# Bulk modulus, transverse speed of sound, minimum optical phonon frequency and longitudinal speed of sound of crystals that contain rhodium

For 10 crystals that contain rhodium I calculated the bulk modulus, transverse speed of sound, minimum optical phonon frequency and longitudinal speed of sound with PET-OMat-S in UPET 0.3.1. The results are in the table that follows.

| crystal | structure | bulk modulus (GPa) | transverse speed of sound (km/s) | min. optical phonon at Γ (cm⁻¹) | longitudinal speed of sound (km/s) |
|---|---|---|---|---|---|
| Ti5Al10Rh | P4mm | 112.12 | 4.120 | 83 | 7.099 |
| RhRu3 | P-6m2 | 282.08 | 3.554 | 122 | 6.324 |
| NiRhRu2 | Pmmm | 255.87 | 3.469 | 138 | 6.194 |
| Co3Rh | R-3m | 186.58 | 3.266 | 93 | 5.775 |
| Al5Rh4Ir | P4/m | 196.46 | 3.227 | 106 | 5.965 |
| LiAl2Rh | Heusler | 118.32 | 3.206 | 200 | 6.128 |
| Al3Rh2Ir | C2/m | 201.38 | 3.102 | 112 | 5.784 |
| Co3Rh2Ir | Cm | 160.94 | 2.838 | 99 | 4.857 |
| Al3NiPtRh | P4mm | 175.18 | 2.501 | 75 | 5.271 |
| CoCu2Pt2Rh | Pmm2 | 190.92 | 2.287 | 61 | 4.549 |

Transverse speed of sound and longitudinal speed of sound broadly move together. Most crystals with a higher transverse speed of sound also have a higher longitudinal speed of sound. One exception is Co3Rh: its transverse speed of sound is higher than that of LiAl2Rh (3.266 km/s against 3.206 km/s), yet its longitudinal speed of sound is lower (5.775 km/s against 6.128 km/s).